This table gives calculated values of the density and mean nearest-neighbour distance for 11 crystals that contain tellurium, obtained with PET-OMat-S in UPET. The mean atomic mass follows from the formula of each crystal and therefore does not depend on the calculations.

```json
[
  {"crystal": "Li6TeC (P-6m2)", "density (g/cm³)": 2.43, "mean nearest-neighbour distance (Å)": 2.2366, "mean atomic mass (u)": 22.7},
  {"crystal": "Mn2TeS (P-6m2)", "density (g/cm³)": 5.96, "mean nearest-neighbour distance (Å)": 2.5959, "mean atomic mass (u)": 67.4},
  {"crystal": "Li2Sb2Te3O3 (R3)", "density (g/cm³)": 5.30, "mean nearest-neighbour distance (Å)": 2.3630, "mean atomic mass (u)": 68.8},
  {"crystal": "Zn2Cd2TeSeS2 (Amm2)", "density (g/cm³)": 4.95, "mean nearest-neighbour distance (Å)": 2.4942, "mean atomic mass (u)": 78.3},
  {"crystal": "NbTeS (F-43m)", "density (g/cm³)": 5.61, "mean nearest-neighbour distance (Å)": 2.6055, "mean atomic mass (u)": 84.2},
  {"crystal": "GeSn2TeSe3 (Cm)", "density (g/cm³)": 5.74, "mean nearest-neighbour distance (Å)": 2.8218, "mean atomic mass (u)": 96.4},
  {"crystal": "Tl6TeO6 (R-3)", "density (g/cm³)": 7.80, "mean nearest-neighbour distance (Å)": 2.1747, "mean atomic mass (u)": 111.5},
  {"crystal": "CaPbTe2 (R-3m)", "density (g/cm³)": 6.07, "mean nearest-neighbour distance (Å)": 3.2332, "mean atomic mass (u)": 125.6},
  {"crystal": "YAuTe2 (R3m)", "density (g/cm³)": 5.96, "mean nearest-neighbour distance (Å)": 2.8530, "mean atomic mass (u)": 135.3},
  {"crystal": "W5Te8 (C2/m)", "density (g/cm³)": 10.20, "mean nearest-neighbour distance (Å)": 2.7075, "mean atomic mass (u)": 149.2},
  {"crystal": "Hg2TeSe (R-3m)", "density (g/cm³)": 9.41, "mean nearest-neighbour distance (Å)": 2.9675, "mean atomic mass (u)": 151.9}
]
```

CaPbTe2 has the largest mean nearest-neighbour distance in the table (3.2332 Å). The smallest mean nearest-neighbour distance is found for Tl6TeO6 (2.1747 Å). There is a general tendency for the mean atomic mass to be higher where the mean nearest-neighbour distance is larger. Mn2TeS and Tl6TeO6 run against this tendency. Although the mean nearest-neighbour distance of Mn2TeS is larger, 2.5959 Å as against 2.1747 Å, its mean atomic mass (67.4 u) is lower than that of Tl6TeO6 (111.5 u).